Calculations with PBE in SIESTA were carried out for 7 crystals that contain antimony, and the resulting mean nearest-neighbour distance, density and formation energy are collected in the table.

<table>
<tr><th>crystal</th><th>mean nearest-neighbour distance (Å)</th><th>density (g/cm³)</th><th>formation energy (eV/atom)</th></tr>
<tr><td>Ga4SbP3 (R3m)</td><td>2.4279</td><td>4.38</td><td>-0.2992</td></tr>
<tr><td>InAuSb2 (P3m1)</td><td>2.7712</td><td>6.85</td><td>0.1601</td></tr>
<tr><td>Mg4CuBi2Sb3 (Pm)</td><td>2.8181</td><td>5.16</td><td>-0.0212</td></tr>
<tr><td>Al6SbN5 (Cm)</td><td>1.9494</td><td>3.52</td><td>-1.0129</td></tr>
<tr><td>AlSb2AsP2 (P3m1)</td><td>2.5471</td><td>3.73</td><td>-0.0209</td></tr>
<tr><td>Ti3Sb (Pm-3n)</td><td>2.6961</td><td>6.13</td><td>-0.3672</td></tr>
<tr><td>Na4TaSbAs4 (I222)</td><td>2.7164</td><td>3.95</td><td>-0.3526</td></tr>
</table>

The lowest density is obtained for Al6SbN5 (3.52 g/cm³) and the highest density for InAuSb2 (6.85 g/cm³). On the whole, density increases along with mean nearest-neighbour distance: where the mean nearest-neighbour distance is larger, the density is usually higher too. An exception is found for Mg4CuBi2Sb3 and InAuSb2: Mg4CuBi2Sb3 has the larger mean nearest-neighbour distance of the two (2.8181 Å against 2.7712 Å), yet its density is lower (5.16 g/cm³ against 6.85 g/cm³). Although the mean nearest-neighbour distance is nearly equal for Ti3Sb (2.6961 Å) and Na4TaSbAs4 (2.7164 Å), their density differs clearly: 6.13 g/cm³ against 3.95 g/cm³.